**Table of band gap and effective electron mass for crystals of two elements**

Calculated here with revPBE in SIESTA 5.4.2: band gap and effective electron mass of 6 crystals of two elements, one row per crystal. For the structures, a prior PBE relaxation was used. Unlike the other columns, the mean atomic mass was not obtained from the calculations. It follows from the formula.

| crystal | structure | mean atomic mass (u) | band gap (eV) | electron mass (mₑ) |
|---|---|---|---|---|
| SnC | P3m1 | 65.4 | 0.89 | 0.08 |
| SnO2 | rutile | 50.2 | 0.58 | 0.16 |
| Si5Ge3 | P-43m | 44.8 | 0.61 | 0.33 |
| MnO2 | P4_2nm | 29.0 | 0.44 | 1.26 |
| SiC | P3m1 | 20.0 | 1.79 | 0.36 |
| Si3N4 | Fd-3m | 20.0 | 3.30 | 0.38 |

Range of effective electron mass: from 0.08 mₑ for SnC up to 1.26 mₑ for MnO2. Crystals with a larger effective electron mass tend to have a lower mean atomic mass, though not in every case. An exception is MnO2 against SiC. Its effective electron mass is larger (1.26 mₑ against 0.36 mₑ), yet its mean atomic mass is higher (29.0 u against 20.0 u).

Compared with measured band gaps, those from revPBE are usually smaller.